Computed formation energy and band gap of crystals of space group Pnma that contain sulfur

Here 10 crystals of space group Pnma that contain sulfur appear with their formation energy and band gap, each computed with PBE using VASP.

<table>
<tr><th>crystal</th><th>formation energy (eV/atom)</th><th>band gap (eV)</th></tr>
<tr><td>HfSO5</td><td>-2.3009</td><td>4.190</td></tr>
<tr><td>ZrSO5</td><td>-2.2629</td><td>3.756</td></tr>
<tr><td>TiSO5</td><td>-2.0668</td><td>2.170</td></tr>
<tr><td>Sc2PbS4</td><td>-1.5169</td><td>1.639</td></tr>
<tr><td>CaZrS3</td><td>-1.7587</td><td>1.239</td></tr>
<tr><td>CuSbS2</td><td>-0.2493</td><td>0.777</td></tr>
<tr><td>TaTlS3</td><td>-0.7925</td><td>0.628</td></tr>
<tr><td>NiS2</td><td>-0.2098</td><td>0.000</td></tr>
<tr><td>TlSbS3</td><td>-0.1252</td><td>0.000</td></tr>
<tr><td>AgAsS</td><td>-0.0836</td><td>0.000</td></tr>
</table>

A higher formation energy tends to go with a smaller band gap. Sc2PbS4 and CaZrS3 go against this tendency: Sc2PbS4 has the higher formation energy (-1.5169 eV/atom against -1.7587 eV/atom), yet its band gap is larger (1.639 eV against 1.239 eV). The mean band gap is 3.372 eV for the 3 crystals that contain oxygen and 0.612 eV for all others. The band gap increases steadily along TiSO5 2.170 eV, ZrSO5 3.756 eV, HfSO5 4.190 eV, where only one element moves down its group.